## Computed minimum optical phonon frequency and formation energy of crystals that contain zinc

Here we have 10 crystals that contain zinc, and for each of them the minimum optical phonon frequency and formation energy as calculated with LDA. The calculations were run in the unnamed code.

```
crystal        structure  min. optical phonon at Γ (cm⁻¹)  formation energy (eV/atom)
Hf2Zn             I4/mmm                              121                       -0.17
Zn2Sn       antifluorite                              112                        0.17
Zn3CdO4             C2/m                              108                       -1.45
MnZnS2            P4/mmm                               76                       -0.50
ZnHg              P4/mmm                               64                        0.09
Zn2AsBr              R3m                               40                       -0.39
ZnSb2               Pa-3                               36                        0.12
ZnCd3Te4           P-43m                               36                       -0.36
ZnHg2Te3            Imm2                               25                       -0.22
Zn8SiGe2Sn        I4/mmm                              -38                        0.12
```

In this set, the formation energy does not follow the minimum optical phonon frequency in any recognisable way.

The negative entries here are not frequencies below zero in any physical sense. They mark imaginary frequencies, which show that this form of the structure is unstable.